**Table: minimum direct gaps of crystals of space group R3m that contain phosphorus**

I've put the minimum direct gaps of 6 crystals of space group R3m that contain phosphorus into the table below. The figures come from revPBE calculations run in Quantum ESPRESSO. The crystal structures themselves come from an earlier relaxation with PBEsol. Unlike the other values, the mean atomic mass does not depend on the calculations, only on the formula.

\begin{tabular}{lrr}
\hline
crystal & mean atomic mass (u) & minimum direct gap (eV) \\
\hline
Ga2AsP & 61.3 & 1.11 \\
Al2AsP & 40.0 & 2.25 \\
In2AsP & 83.9 & 0.18 \\
B2PN & 16.7 & 1.43 \\
Zn2PI & 72.2 & 1.01 \\
AlIn3P4 & 61.9 & 1.16 \\
\hline
\end{tabular}

- The minimum direct gap ranges from 0.18 eV for In2AsP up to 2.25 eV for Al2AsP.
- If you compare two crystals, the one with the higher mean atomic mass usually has the smaller minimum direct gap.
- Al2AsP goes against this: its mean atomic mass is higher than that of B2PN (40.0 u against 16.7 u), yet its minimum direct gap is larger (2.25 eV against 1.43 eV).